## Point defects in crystals that contain tin compared by maximum shift of a host atom, maximum gap near the Fermi level, defect formation energy and outward shift of the neighbours

PBE calculations in the unnamed code gave the maximum shift of a host atom, maximum gap near the Fermi level, defect formation energy and outward shift of the neighbours listed here for 10 point defects in crystals that contain tin.

| crystal | crystal structure | defect | max. shift of a host atom (Å) | max. gap near the Fermi level (eV) | defect formation energy (eV) | mean outward shift of neighbours (Å) |
|---|---|---|---|---|---|---|
| Si2Sn | C2/m | Sn-on-Si antisite (next to 3 Si and 1 Sn), cell of 36 atoms | 0.181 | 0.29 | 0.3 | 0.2 |
| LiInSnO4 | Pmc2_1 | In vacancy, cell of 27 atoms | 1.601 | 1.29 | 8.4 | 0.2 |
| ZrHf2Si4SnO16 | Immm | O vacancy (site 2 of 5), cell of 23 atoms | 0.265 | 1.47 | 5.7 | 0.2 |
| TiPtSn | half-Heusler | Sn vacancy, cell of 23 atoms | 0.023 | 0.21 | 4.0 | 0.0 |
| Si3Sn | P-4m2 | Si-on-Sn antisite, +1.6% biaxial strain in the (001) plane, cell of 32 atoms | 0.180 | 0.40 | 0.3 | -0.2 |
| SnS2 | I-42d | Sn vacancy, cell of 29 atoms | 1.148 | 1.41 | 2.3 | -0.8 |
| ZnSn2O3 | – | Sn-on-Zn antisite, sheet, cell of 36 atoms | 0.444 | 2.44 | -0.1 | -0.1 |
| Si3Ge4Sn | P-4m2 | Ge-on-Sn antisite, cell of 32 atoms | 0.125 | 0.22 | -0.2 | -0.1 |
| SnSiO4 | Cmmm | Si vacancy, cell of 23 atoms | 0.384 | 2.00 | 12.7 | 0.2 |
| Rb2SnO2 | P2_12_12_1 | Rb vacancy (4-fold site), cell of 39 atoms | 0.531 | 2.32 | 2.2 | 0.1 |

The maximum shift of a host atom mostly rises with the maximum gap near the Fermi level: a larger maximum gap near the Fermi level tends to come with a larger maximum shift of a host atom. Compare the Sn-on-Zn antisite in ZnSn2O3 and the In vacancy in LiInSnO4: the maximum gap near the Fermi level is 2.44 eV against 1.29 eV, so larger for the Sn-on-Zn antisite in ZnSn2O3, but the maximum shift of a host atom of the Sn-on-Zn antisite in ZnSn2O3, 0.444 Å, is smaller than the 1.601 Å of the In vacancy in LiInSnO4. The Si vacancy in SnSiO4 and the Sn vacancy in SnS2 likewise run against the trend, since the maximum gap near the Fermi level of the Si vacancy in SnSiO4 is larger, 2.00 eV compared with 1.41 eV, while its maximum shift of a host atom is smaller, 0.384 Å compared with 1.148 Å.